**Point defects in crystals that contain hafnium: outward shift of the neighbours and maximum shift of a host atom**

This memo covers 11 point defects in crystals that contain hafnium. Their outward shift of the neighbours and maximum shift of a host atom were calculated with UPET using PET-MAD-S 1.6+D3(BJ), and the results are tabulated below.

```
crystal     crystal structure                                                                        defect  mean outward shift of neighbours (Å)  max. shift of a host atom (Å)
HfSeS                    P3m1                                    Hf vacancy (site 5 of 5), cell of 44 atoms                                -0.211                          0.856
HfPtSi                   Pnma                                                  Pt vacancy, cell of 23 atoms                                -0.051                          0.140
Hf3N4                   Fd-3m                                                   N vacancy, cell of 27 atoms                                -0.031                          0.119
ZrHf3Se2S6                 Cm                              S-on-Se antisite (site 2 of 2), cell of 24 atoms                                -0.024                          0.027
HfSnSe2S2                P2/m                                            S-on-Sn antisite, cell of 24 atoms                                -0.019                          0.183
ZrHf2Se3S3               P3m1                                           Hf-on-Zr antisite, cell of 36 atoms                                -0.019                          0.029
Zr2HfS6                 P-3m1                                           Hf-on-Zr antisite, cell of 36 atoms                                -0.018                          0.019
Hf2SnSe3S3               P3m1                              Se-on-S antisite (site 1 of 3), cell of 63 atoms                                 0.036                          0.038
HfTiO4                  I-4m2  Hf-on-Ti antisite, −1.6% biaxial strain in the (001) plane, cell of 30 atoms                                 0.092                          0.195
Hf4TiSe10               P-3m1                                    Se vacancy (site 5 of 5), cell of 44 atoms                                 0.262                          0.291
HfSn3SeS7                P3m1                                     S vacancy (site 1 of 7), cell of 35 atoms                                 0.290                          0.320
```

The largest outward shift of the neighbours belongs to the S vacancy in HfSn3SeS7 (0.290 Å) and the smallest to the Hf vacancy in HfSeS (-0.211 Å). The maximum shift of a host atom shows no clear dependence on the outward shift of the neighbours in these results.